Computed bulk modulus, Young's modulus, volume per atom and band gap of crystals that contain oxygen

The table holds calculated bulk modulus, Young's modulus, volume per atom and band gap. It covers 7 crystals that contain oxygen. The method is PBEsol, and the program is the unnamed code.

| crystal | bulk modulus (GPa) | Young's modulus (GPa) | volume per atom (Å³) | band gap (eV) |
|---|---|---|---|---|
| Ba4ZrHfPb2O12 (I4/mmm) | 142.55 | 209.2 | 15.020 | 0.6 |
| Mg2GeO4 (I-42d) | 67.41 | 88.2 | 12.096 | 3.3 |
| Zn2AlAgO4 (I-42m) | 138.29 | 79.8 | 12.065 | 0.2 |
| BaAlBO3F2 (P-62c) | 76.55 | 103.1 | 11.942 | 6.3 |
| Ge2CO6 (C2) | 74.44 | 101.2 | 11.133 | 3.7 |
| Al5CuO8 (Pmna) | 214.49 | 253.8 | 9.252 | 0.3 |
| VWO4 (I-4m2) | 211.49 | 311.3 | 10.178 | 0.0 |

- The band gap ranges from 0.0 eV for VWO4 to 6.3 eV for BaAlBO3F2.
- A larger band gap tends to go with a lower bulk modulus.
- BaAlBO3F2 and Mg2GeO4 run against this tendency. The band gap of BaAlBO3F2 is larger, at 6.3 eV against 3.3 eV. Yet its bulk modulus is higher, at 76.55 GPa against 67.41 GPa.